This table collects calculated volume per atom, minimum direct gap and density for 9 crystals of three elements, obtained with PBEsol+D3 in SIESTA. The mean atomic mass was not calculated with the method above. It follows from the chemical formula.

```json
[
  {"crystal": "GaBP2", "structure": "P3m1", "volume per atom (Å³)": 15.631, "minimum direct gap (eV)": 1.064, "mean atomic mass (u)": 36, "density (g/cm³)": 3.78},
  {"crystal": "Ca2AsI", "structure": "R-3m", "volume per atom (Å³)": 28.764, "minimum direct gap (eV)": 1.779, "mean atomic mass (u)": 70, "density (g/cm³)": 4.07},
  {"crystal": "MgAl2O4", "structure": "spinel", "volume per atom (Å³)": 9.535, "minimum direct gap (eV)": 5.202, "mean atomic mass (u)": 20, "density (g/cm³)": 3.54},
  {"crystal": "CaPb2O5", "structure": "C2/c", "volume per atom (Å³)": 15.262, "minimum direct gap (eV)": 0.461, "mean atomic mass (u)": 67, "density (g/cm³)": 7.27},
  {"crystal": "Ga4SeS3", "structure": "Cm", "volume per atom (Å³)": 21.810, "minimum direct gap (eV)": 1.293, "mean atomic mass (u)": 57, "density (g/cm³)": 4.32},
  {"crystal": "Ga2InN3", "structure": "P6_3mc", "volume per atom (Å³)": 12.713, "minimum direct gap (eV)": 0.581, "mean atomic mass (u)": 49, "density (g/cm³)": 6.45},
  {"crystal": "Ga3AlAs4", "structure": "P-43m", "volume per atom (Å³)": 22.727, "minimum direct gap (eV)": 0.922, "mean atomic mass (u)": 67, "density (g/cm³)": 4.89},
  {"crystal": "Mg3Zn5O8", "structure": "Pm", "volume per atom (Å³)": 11.757, "minimum direct gap (eV)": 1.682, "mean atomic mass (u)": 33, "density (g/cm³)": 4.66},
  {"crystal": "MgZn7O8", "structure": "R3m", "volume per atom (Å³)": 11.648, "minimum direct gap (eV)": 0.958, "mean atomic mass (u)": 38, "density (g/cm³)": 5.43}
]
```

As a tendency, the minimum direct gap decreases as the density increases, so crystals with a higher density mostly show a smaller minimum direct gap. Compared with GaBP2, Mg3Zn5O8 has a higher density (4.66 g/cm³ against 3.78 g/cm³) but a larger minimum direct gap (1.682 eV against 1.064 eV), which runs against the trend. The density ranges from 3.54 g/cm³ for MgAl2O4 to 7.27 g/cm³ for CaPb2O5.